### Computed density of states near the Fermi level and defect formation energy of point defects in crystals that contain nitrogen

I computed density of states near the Fermi level and defect formation energy for 12 point defects in crystals that contain nitrogen with r2SCAN, using VASP 6.6.1. The results are in the table.

\begin{tabular}{lrrrr}
\hline
crystal & crystal structure & defect & DOS within 0.4 eV of the Fermi level (states/eV per atom) & defect formation energy (eV) \\
\hline
AlGaAsN & P3m1 & Al-on-Ga antisite (4-fold site), cell of 32 atoms & 0.1 & -1.6 \\
YSc4N5 & I4/mmm & Y vacancy, cell of 49 atoms & 0.2 & 9.3 \\
ZrHf3Ti2N6 & C2/m & Ti vacancy, cell of 23 atoms & 0.3 & 2.4 \\
HfTaCN & R3m & N vacancy, cell of 27 atoms & 0.3 & 2.8 \\
TaMoN2 & P-3m1 & Mo vacancy, cell of 35 atoms & 0.3 & 0.7 \\
TiTaCN & P4/mmm & C-on-N antisite, cell of 32 atoms & 0.3 & 0.9 \\
Zr3TiN4 & Pm-3m & N vacancy (next to 2 Ti and 4 Zr), cell of 31 atoms & 0.4 & 3.5 \\
TaNbCN & Pmm2 & O interstitial, cell of 33 atoms & 0.4 & -0.4 \\
Ti3AlN4 & P-43m & N vacancy, cell of 31 atoms & 0.5 & 4.0 \\
ZrHfN & Pmn2\_1 & Hf vacancy, cell of 23 atoms & 0.5 & 4.0 \\
PaN & rock salt & H interstitial, cell of 33 atoms & 0.6 & 0.6 \\
Y8C3N & R-3m & N-on-C antisite, cell of 24 atoms & 0.7 & -2.4 \\
\hline
\end{tabular}

In this table the defect formation energy does not follow the density of states near the Fermi level in any clear way. The defect formation energy is highest for the Y vacancy in YSc4N5, with 9.3 eV, and lowest for the N-on-C antisite in Y8C3N, with -2.4 eV.